For 12 crystals of the CsCl type, lattice parameter a and maximum zone-centre phonon frequency without LO shift were calculated with SevenNet-l3i5, using SevenNet. The results are collected below. The mean atomic mass is not a calculated result. It follows from the chemical formula.

```
crystal  mean atomic mass (u)  a (Å)  max. phonon at Γ, no LO shift (cm⁻¹)
AlFe                     41.4   2.87                                337.95
AlCu                     45.3   2.99                                210.25
MnNi                     56.8   2.92                                222.67
AlRu                     64.0   3.01                                236.70
AlRh                     64.9   3.01                                250.67
TiRu                     74.5   3.08                                152.73
AlIr                    109.6   3.02                                257.94
HfCu                    121.0   3.24                                131.48
CoPt                    127.0   3.01                                196.03
TaNb                    136.9   3.32                                165.60
NbW                     138.4   3.24                                151.33
AgW                     145.9   3.24                                154.09
```

In general, the maximum zone-centre phonon frequency without LO shift decreases as the lattice parameter a increases, though not in every case. The trend does not always hold. AlIr has a larger lattice parameter a than AlCu (3.02 Å against 2.99 Å), yet its maximum zone-centre phonon frequency without LO shift is higher: 257.94 cm⁻¹ compared with 210.25 cm⁻¹. AlFe and HfCu mark the two ends of the range in maximum zone-centre phonon frequency without LO shift, with 337.95 cm⁻¹ and 131.48 cm⁻¹. Crystals that contain aluminium, 5 in number, average 258.70 cm⁻¹ in maximum zone-centre phonon frequency without LO shift, compared with 167.70 cm⁻¹ for the rest.